The table below lists the volume per atom and formation energy of 17 crystals that contain gold, all calculated with PBE+D3(BJ) in the unnamed plane-wave code.

```
crystal     structure  volume per atom (Å³)  formation energy (eV/atom)
Au2BrF         I4_1md                22.160                       −0.33
ScAuF4           Cmmm                16.705                       −2.56
K2AuF5           Cmcm                22.816                       −1.94
AlAuBr4          R-3m                25.092                       −0.50
Li3AgAuF5        Imm2                10.600                       −2.01
Au2SO4           Fddd                16.685                       −0.58
Au2IBr         I4_1md                30.857                       −0.16
InAuI4           R-3m                33.529                       −0.46
InAuF4           Cmmm                17.405                       −1.62
Li2AuF5          Cmcm                14.684                       −1.95
AlAuF4           Cmmm                14.409                       −2.30
InAuCl4          R-3m                24.419                       −0.52
AlAuCl4          R-3m                21.252                       −0.56
InAuBr4          R-3m                27.872                       −0.49
GaAuSeS         P-6m2                24.087                       −0.11
Li3AgAuBr5       Imm2                21.423                       −1.10
AuBiS2           P3m1                26.325                       −0.02
```

Of all the crystals in the table, InAuI4 has the largest volume per atom, 33.529 Å³, and Li3AgAuF5 the smallest, 10.600 Å³. The formation energy and the volume per atom tend to rise together: where the formation energy is higher, the volume per atom is usually larger too. One exception is GaAuSeS compared with InAuBr4. Its formation energy of −0.11 eV/atom exceeds the −0.49 eV/atom of InAuBr4, while its volume per atom of 24.087 Å³ is smaller than the 27.872 Å³ of InAuBr4. The 7 crystals that contain fluorine have a mean volume per atom of 16.968 Å³, while the others average 25.154 Å³. The series InAuCl4 24.419 Å³, InAuBr4 27.872 Å³, InAuI4 33.529 Å³ replaces a single element by the next one down its group, and each step raises the volume per atom.